The table lists the gap between filled and empty levels and maximum atomic spin moment of 10 point defects in crystals that contain oxygen. All values were calculated with HSE06 in VASP. The structures used here come from an earlier relaxation with r2SCAN.

| crystal | crystal structure | defect | gap between filled and empty levels (eV) | max. spin moment of an atom (μB) |
|---|---|---|---|---|
| Ta2O5 | Cmmm | 25% Sn | 0.0 | 0.19 |
| SrSnO3 | Pnma | Al-doped, cell of 40 atoms | 0.5 | 0.22 |
| SrTiO3 | I4/mcm | Ca-doped, cell of 40 atoms | 0.0 | 0.23 |
| Li3BiO4 | P2/c | 4.17% F | 1.1 | 0.24 |
| CaWO4 | I4_1/a | V-doped, cell of 24 atoms | 0.6 | 0.25 |
| SiO2 | P3_221 | 8.33% Au | 1.1 | 0.29 |
| Mg3Al2O6 | R3m | Mg vacancy (site 2 of 3), cell of 43 atoms | 1.0 | 0.54 |
| YScO3 | R32 | N-doped, cell of 30 atoms | 2.5 | 0.55 |
| LaAlO3 | R-3c | Ti-doped, cell of 40 atoms | 3.0 | 0.91 |
| GeO2 | rutile | Co-doped, cell of 24 atoms | 1.7 | 0.97 |

In most cases, the gap between filled and empty levels is larger where the maximum atomic spin moment is larger. This is a tendency, not a rule. One exception is the Mg vacancy in Mg3Al2O6. It has a larger maximum atomic spin moment than Li3BiO4 with 4.17% F (0.54 μB against 0.24 μB), but its gap between filled and empty levels is smaller (1.0 eV against 1.1 eV). A similar maximum atomic spin moment does not mean a similar gap between filled and empty levels. The Mg vacancy in Mg3Al2O6 and N-doped YScO3 have 0.54 μB and 0.55 μB, but 1.0 eV and 2.5 eV.